Table of defect formation energy, maximum shift of a host atom and outward shift of the neighbours for point defects in crystals that contain molybdenum

For each of 8 point defects in crystals that contain molybdenum, the table gives defect formation energy, maximum shift of a host atom and outward shift of the neighbours. Values are results of LDA calculations carried out with VASP 6.6.1.

```
crystal       crystal structure                                               defect  defect formation energy (eV)  max. shift of a host atom (Å)  mean outward shift of neighbours (Å)
WMo2Si6                    C222                   Mo-on-W antisite, cell of 36 atoms                        -0.541                           0.01                                  0.00
WMo3N2                     Pmm2            W vacancy (site 1 of 2), cell of 23 atoms                         1.124                           0.11                                 -0.01
Re3MoO12                  Im-3m  O vacancy (next to 1 Mo and 1 Re), cell of 31 atoms                         4.187                           0.09                                  0.08
NbCr2Al2MoC2               P3m1  C vacancy (next to 3 Cr and 3 Mo), cell of 31 atoms                         1.004                           0.09                                 -0.09
WMo3N4                    P-3m1                   Mo-on-W antisite, cell of 32 atoms                        -0.550                           0.01                                  0.01
ZrHfMoN3                   P3m1           Zr vacancy (site 1 of 2), cell of 47 atoms                         2.687                           0.07                                  0.05
Ba2Sr2RuMoO8               Amm2           Ba vacancy (site 2 of 2), cell of 27 atoms                         5.026                           0.15                                  0.05
TaWMoP3                    P3m1                   Mo-on-W antisite, cell of 24 atoms                        -0.470                           0.01                                  0.00
```

There is a tendency for the maximum shift of a host atom to be larger in crystals whose defect formation energy is higher, with some exceptions. The O vacancy in Re3MoO12 and the W vacancy in WMo3N2 do not follow this tendency. The O vacancy in Re3MoO12 has the higher defect formation energy (4.187 eV against 1.124 eV), but its maximum shift of a host atom (0.09 Å) is smaller than that of the W vacancy in WMo3N2 (0.11 Å). Averaged over the 4 crystals that contain tungsten, the defect formation energy is -0.109 eV, against 3.226 eV for the remaining crystals. The defects carry no charge, and the atoms added or removed are exchanged with the pure elements.